### Overview of density of states near the Fermi level and maximum atomic spin moment in crystals that contain tantalum

This table collects calculated density of states near the Fermi level and maximum atomic spin moment for 12 crystals that contain tantalum, obtained with r2SCAN in VASP 6.6.1. A prior relaxation with PBE provided the crystal structures for these calculations.

```
crystal      structure  DOS within 0.2 eV of the Fermi level (states/eV per atom)  max. spin moment of an atom (μB)
TaFePb2O6         Pmm2                                                        0.1                              4.10
Ba2TaFeO6       P4/mmm                                                        0.1                              3.98
TaCo2      cubic Laves                                                        0.8                              1.44
TaCrN2            Pmm2                                                        0.5                              1.39
TaNbCoRu5         Pmm2                                                        1.0                              1.38
Ta2Cr3CN4         P3m1                                                        0.5                              0.97
TaRuPb2O6        Fm-3m                                                        0.3                              0.80
TiTaO4           P-4m2                                                        0.4                              0.78
Ba2TaRuO6        Fm-3m                                                        0.3                              0.77
TaCo6W           P-6m2                                                        0.4                              0.74
TiTaPb2O6       P4/mmm                                                        0.3                              0.60
TiTaO4            Cmmm                                                        0.5                              0.56
```

Of all entries, TaFePb2O6 has the largest maximum atomic spin moment, 4.10 μB, and TiTaO4 (Cmmm) the smallest, 0.56 μB. Sorting by maximum atomic spin moment gives no clear order in density of states near the Fermi level. In maximum atomic spin moment, TaCrN2 and TaNbCoRu5 are close, at 1.39 μB and 1.38 μB, yet in density of states near the Fermi level they are well apart, at 0.5 states/eV per atom and 1.0 states/eV per atom.